## Calculated band gap and formation energy of crystals of space group P-43m

We ran SCAN calculations in VASP 6.6.1 for 11 crystals of space group P-43m. The table shows the resulting band gap and formation energy. Mean atomic masses come from the formulas, not from the calculations.

| crystal | mean atomic mass (u) | band gap (eV) | formation energy (eV/atom) |
|---|---|---|---|
| Si4Ge3C | 42.78 | 0.00 | 0.2217 |
| NbAu3Se4 | 124.96 | 0.56 | -0.3863 |
| NbAg3Se4 | 91.55 | 1.56 | -0.4500 |
| B4P3N | 18.77 | 0.75 | -0.3646 |
| Sc4Au4GeSn3 | 116.37 | 0.39 | -1.0348 |
| Ge5C3 | 49.90 | 0.00 | 0.6203 |
| Si3Ge5 | 55.93 | 0.56 | 0.0250 |
| NbCu3Se4 | 74.93 | 1.52 | -0.5628 |
| In4As3P | 89.38 | 0.18 | -0.3227 |
| In4SbP3 | 84.25 | 0.31 | -0.2476 |
| Ga3InP4 | 55.99 | 1.53 | -0.4048 |

Where the formation energy is higher, the band gap is usually smaller. B4P3N is an exception. Its formation energy is higher than that of Sc4Au4GeSn3 (-0.3646 eV/atom against -1.0348 eV/atom), but its band gap is larger (0.75 eV against 0.39 eV). For the 3 crystals that contain niobium, the band gap averages 1.21 eV. The remaining crystals average 0.47 eV. Replacing one element by the next in its group does not move the band gap in one direction (NbCu3Se4 1.52 eV, NbAg3Se4 1.56 eV, NbAu3Se4 0.56 eV).